## Density and minimum direct gap for a set of crystals of three elements

The table below lists the density and minimum direct gap of 16 crystals of three elements, calculated with PBEsol in GPAW 26.7.0.

```
crystal               density (g/cm³)  minimum direct gap (eV)
TaBrO2 (P4/mmm)                 6.219                    2.075
ZrPb2O6 (P-3m1)                 9.273                    0.703
ZnSnN2 (Pna2_1)                 6.604                    0.148
AlPO4 (P3_121)                  2.563                    5.776
RbAuO2 (Cmcm)                   6.023                    1.825
InBiO3 (R-3)                    8.650                    1.620
SiGe3O8 (P2/m)                  5.691                    2.073
Zr3TiSe8 (I-42m)                5.729                    0.300
Al3InAs4 (Amm2)                 4.261                    1.131
MgZnO2 (Pmm2)                   4.255                    1.474
BaMg2O3 (Immm)                  4.898                    3.241
CaY2Se4 (spinel)                4.249                    2.043
Ge2OF5 (C2/m)                   4.718                    3.694
Si5SnN8 (Pm)                    3.862                    3.118
Zn2HgS3 (I2_12_12_1)            6.246                    0.713
LuSc2F9 (Cmmm)                  3.487                    5.448
```

Density ranges from 2.563 g/cm³ for AlPO4 up to 9.273 g/cm³ for ZrPb2O6. Where density is higher, minimum direct gap is usually smaller. Compare TaBrO2 with Al3InAs4. The density of TaBrO2 is higher (6.219 g/cm³ against 4.261 g/cm³), yet its minimum direct gap (2.075 eV) is larger than that of Al3InAs4 (1.131 eV).